Crystals that contain iron: degree of spin polarisation near the Fermi level, net spin moment per atom and density of states near the Fermi level

This table covers 15 crystals that contain iron. For each, it gives the degree of spin polarisation near the Fermi level, net spin moment per atom and density of states near the Fermi level, calculated with optB88-vdW in VASP. The structures come from an earlier relaxation with PBEsol.

```
crystal              degree of spin polarisation (%)  net moment per atom (μB)  DOS within 0.2 eV of the Fermi level (states/eV per atom)
MnFe2Pd5Pt2 (P4mm)                                28                      1.17                                                       1.04
MnFe3Co2 (P4/mmm)                                  7                      1.96                                                       1.06
Fe2Si (P6_3/mmc)                                  41                      1.03                                                       1.02
CrFeSb2 (P-3m1)                                   51                      0.63                                                       0.76
ZrFe2 (cubic Laves)                               19                      0.93                                                       1.03
CrFeBi2 (P-3m1)                                   43                      1.08                                                       1.29
FeCo (P2_1/m)                                     64                      2.11                                                       0.97
Fe2N (P-31m)                                      51                      0.89                                                       1.09
MnFe2Co5Pt2 (P4mm)                                17                      1.66                                                       1.00
FeNi (P4/mmm)                                     29                      1.56                                                       0.64
MnFeNi4Pd2 (P4/mmm)                               40                      1.20                                                       0.74
FeIr7 (Fm-3m)                                     23                      0.40                                                       1.12
Mn2Fe2N (Cmmm)                                    11                      1.31                                                       1.27
Ca2FeMoSi2 (P-4m2)                                24                      0.36                                                       0.67
FeNi (CsCl type)                                  83                      1.67                                                       1.51
```

FeCo has the largest net spin moment per atom, 2.11 μB. Ca2FeMoSi2 has the smallest net spin moment per atom, 0.36 μB. In this table, net spin moment per atom and density of states near the Fermi level show no clear relation. MnFe2Co5Pt2 and FeNi (CsCl type) have nearly the same net spin moment per atom, 1.66 μB and 1.67 μB. Their densities of states near the Fermi level differ clearly: 1.00 states/eV per atom and 1.51 states/eV per atom. The mean net spin moment per atom is 1.91 μB among the 3 crystals that contain cobalt and 1.02 μB among the remaining ones.